C-axis Drude plasma energy, density and maximum zone-centre phonon frequency without LO shift of crystals of space group P3m1

Below are the c-axis Drude plasma energy, density and maximum zone-centre phonon frequency without LO shift of 13 crystals of space group P3m1. All values were calculated with r2SCAN, using the unnamed code.

```
crystal,c-axis Drude plasma energy (eV),density (g/cm³),"max. phonon at Γ, no LO shift (cm⁻¹)"
WMoSiC,4.824,10.6,605.5
Cu2RhIr,5.387,13.5,251.9
V2WCN2,1.133,9.8,729.4
Al2CuRh,6.463,6.6,377.4
TaWSi,5.674,13.1,426.2
VWCN,1.825,11.3,726.2
TaWSiC,4.215,12.8,640.1
GaCuAg,8.325,8.9,203.4
TaVSi,3.931,9.1,429.0
TiMoGe,3.463,7.2,287.8
Hf2TiC2N,4.067,10.7,673.0
TiNbC,4.208,6.2,611.7
NbMoSi,5.845,7.2,427.6
```

In most cases, a crystal whose maximum zone-centre phonon frequency without LO shift is higher has a lower c-axis Drude plasma energy. Compare WMoSiC with TiMoGe: the maximum zone-centre phonon frequency without LO shift is 605.5 cm⁻¹ and 287.8 cm⁻¹, so WMoSiC has the higher maximum zone-centre phonon frequency without LO shift. The c-axis Drude plasma energy of WMoSiC (4.824 eV) is nevertheless higher than that of TiMoGe (3.463 eV). The 3 crystals that contain vanadium have a mean c-axis Drude plasma energy of 2.296 eV. The others have a mean of 5.247 eV.